Table of density, mean nearest-neighbour distance and band gap for crystals that contain nitrogen

Below are calculated density, mean nearest-neighbour distance and band gap for 7 crystals that contain nitrogen. Method: SCAN+rVV10, program: VASP.

```
crystal            density (g/cm³)  mean nearest-neighbour distance (Å)  band gap (eV)
InN (zinc blende)             6.89                                 2.16          0.000
AlBPN (Pmc2_1)                3.22                                 1.76          0.000
Ca2MgSbN (P4/mmm)             3.88                                 2.49          0.000
Ti2N2O (I4/mmm)               3.30                                 1.88          0.981
ScIn3N4 (P-43m)               6.09                                 2.12          1.385
ScInN2 (P-4m2)                5.23                                 2.12          1.567
AlSiCN (P3m1)                 3.26                                 1.84          3.847
```

Ca2MgSbN has the largest mean nearest-neighbour distance in the table at 2.49 Å, and AlBPN the smallest at 1.76 Å. Mean nearest-neighbour distance and density tend to move together here. The crystals with a larger mean nearest-neighbour distance mostly show a higher density. This does not hold for Ca2MgSbN and ScIn3N4, though: the mean nearest-neighbour distance of Ca2MgSbN is larger (2.49 Å compared with 2.12 Å), yet its density is lower than that of ScIn3N4 (3.88 g/cm³ compared with 6.09 g/cm³).

Keep in mind that some of these crystals exist only on paper. Calculations of this kind don't show which ones can be made.